## Table of maximum zone-centre phonon frequency without LO shift, bulk modulus, Young's modulus and entropy at 298 K for crystals that contain sulfur

For 7 crystals that contain sulfur, we calculated the maximum zone-centre phonon frequency without LO shift, bulk modulus, Young's modulus and entropy at 298 K with PET-OMAD-S in UPET, and the results are gathered in the table below.

| crystal | structure | max. phonon at Γ, no LO shift (cm⁻¹) | bulk modulus (GPa) | Young's modulus (GPa) | entropy at 298 K (J/(K·mol of atoms)) |
|---|---|---|---|---|---|
| SiS2 | P3_221 | 536.8 | 35.2 | 48.57 | 25.5 |
| WTeS | F-43m | 414.2 | 67.1 | 64.24 | 33.1 |
| Ga2CdS4 | I-4 | 354.3 | 39.8 | 56.82 | 30.7 |
| ZnHgS2 | P3m1 | 324.0 | 64.9 | 59.49 | 37.0 |
| PdSbS | P2_13 | 280.9 | 97.9 | 99.19 | 33.8 |
| MgCd2Te2S | I-4m2 | 279.9 | 43.3 | 34.31 | 41.5 |
| Cd2SeS | P-4m2 | 248.4 | 55.0 | 41.22 | 40.1 |

PdSbS has the highest Young's modulus of the table, 99.19 GPa. At the other end is MgCd2Te2S, with 34.31 GPa. Crystals with a higher bulk modulus mostly have a higher Young's modulus as well, although this is a tendency rather than a strict rule.

Compare MgCd2Te2S with SiS2. Although the bulk modulus of MgCd2Te2S (43.3 GPa) is higher than that of SiS2 (35.2 GPa), the Young's modulus of MgCd2Te2S (34.31 GPa) is lower than that of SiS2 (48.57 GPa). The mean Young's modulus is 44.12 GPa among the 3 crystals that contain cadmium and 67.87 GPa among the rest.